Volume per atom, density and band gap for a set of crystals of space group Imm2 that contain oxygen

We calculated the volume per atom, density and band gap of 8 crystals of space group Imm2 that contain oxygen with PBE. The runs were done in CP2K. The table shows the results.

```
crystal    volume per atom (Å³)  density (g/cm³)  band gap (eV)
ZrSiO4                    24.37            2.082           4.97
HfSi2GeO8                  9.70            6.207           2.34
ZrHfTi2O8                 11.70            5.834           2.26
SrCaTi2O6                 12.00            4.420           2.21
ZrSi2GeO8                  9.87            4.878           2.18
TiAl2PbO6                 10.71            6.282           1.28
Zn6SiGeO2                 15.61            5.586           0.00
KYCuO3                    13.92            4.762           0.00
```

Among the crystals, 3 contain zirconium. On average, their band gap is 3.14 eV. The remaining crystals average 1.17 eV. The band gap varies without a clear pattern as the density changes.

The results say nothing about whether each crystal can be made. Some of them exist only on paper.